## The mean nearest-neighbour distance and transverse speed of sound of crystals that contain copper from calculation

This table covers 13 crystals that contain copper. For each of them it gives the mean nearest-neighbour distance and transverse speed of sound. The values come from PET-MAD-S 1.6 calculations run in UPET.

```
crystal,mean nearest-neighbour distance (Å),transverse speed of sound (km/s)
CdCu2SnSe2S2 (P1),2.376,2.058
TiCu4Pt (F-43m),2.513,2.591
ZnCu2GeSe4 (Ama2),2.403,2.220
CaCuAs (I4_1md),2.632,2.699
ZrCu2WO6 (R-3),1.959,3.019
CuSbS2 (C2/m),2.550,1.701
Al2Cu (antifluorite),2.495,3.973
Al2CuAgTe4 (Ama2),2.600,1.774
Cu4I3Cl (Cm),2.467,1.603
CuAgBr2 (P-4m2),2.514,0.798
Ba2Cu2AsP (P-6m2),2.758,2.495
CuAg3Sb4S8 (Pm),2.436,1.578
NaHfCuN2 (P-4m2),2.207,2.112
```

Sorted by mean nearest-neighbour distance, the table starts with ZrCu2WO6 at 1.959 Å. It ends with Ba2Cu2AsP at 2.758 Å. The transverse speed of sound and the mean nearest-neighbour distance show no clear relation in this table.